Listed here are 17 crystals that contain aluminium with their volume per atom and density. These are calculated values, obtained with PET-MAD-S 1.6 in UPET, not measurements. The mean atomic mass is not a result of the calculations. It follows directly from the chemical formula.

| crystal | structure | volume per atom (Å³) | density (g/cm³) | mean atomic mass (u) |
|---|---|---|---|---|
| AlTlAsP | P3m1 | 25.191 | 5.6 | 84 |
| AlGaIn2As2P2 | Pm | 24.200 | 4.6 | 67 |
| Al4Ga3As7 | R3m | 22.875 | 4.4 | 60 |
| Al3Ga2InAs2P4 | P1 | 21.991 | 3.8 | 51 |
| Al3InP4 | Pm | 21.752 | 3.1 | 40 |
| AlIn3Pt2 | Cmmm | 20.794 | 10.1 | 127 |
| Al3Ga3AsP5 | Cm | 20.782 | 3.5 | 43 |
| Al4Ga2As3P2N | Cm | 19.776 | 3.8 | 46 |
| AlAuPt10P2 | Pmmm | 15.325 | 17.3 | 160 |
| Al5AuW2 | P4/mmm | 15.283 | 9.5 | 87 |
| AlGaIn2N4 | R3m | 13.180 | 6.0 | 48 |
| Al2NiRu | Cmmm | 12.556 | 7.1 | 53 |
| Al4Ga3InN8 | Pm | 11.373 | 5.0 | 34 |
| AlGaHgO4 | R3m | 11.355 | 7.5 | 52 |
| LuAlO3 | R3c | 10.040 | 8.3 | 50 |
| Al2GaBN4 | Pmm2 | 9.423 | 4.2 | 24 |
| AlB2N3 | P6_3mc | 7.409 | 3.4 | 15 |

The density and the mean atomic mass tend to go together here. Where the density is higher, the mean atomic mass is mostly higher as well. LuAlO3 and AlGaIn2As2P2 show an exception. The density is higher for LuAlO3 (8.3 g/cm³, against 4.6 g/cm³ for AlGaIn2As2P2), yet the mean atomic mass of LuAlO3 is lower: 50 u against 67 u. The lower density of AlGaIn2As2P2 compared with LuAlO3, despite its heavier atoms, comes from the space each atom occupies: 24.200 Å³ for AlGaIn2As2P2, against 10.040 Å³ for LuAlO3. Another case that does not follow the tendency involves Al4Ga3InN8 and Al3Ga2InAs2P4. With 5.0 g/cm³, the density of Al4Ga3InN8 is higher than the 3.8 g/cm³ of Al3Ga2InAs2P4, while the mean atomic mass of Al4Ga3InN8 is lower, 34 u against 51 u. Although the atoms of Al3Ga2InAs2P4 are heavier than those of Al4Ga3InN8, Al3Ga2InAs2P4 has the lower density. This is because its volume per atom is larger, 21.991 Å³ compared with 11.373 Å³, which more than makes up for the heavier atoms.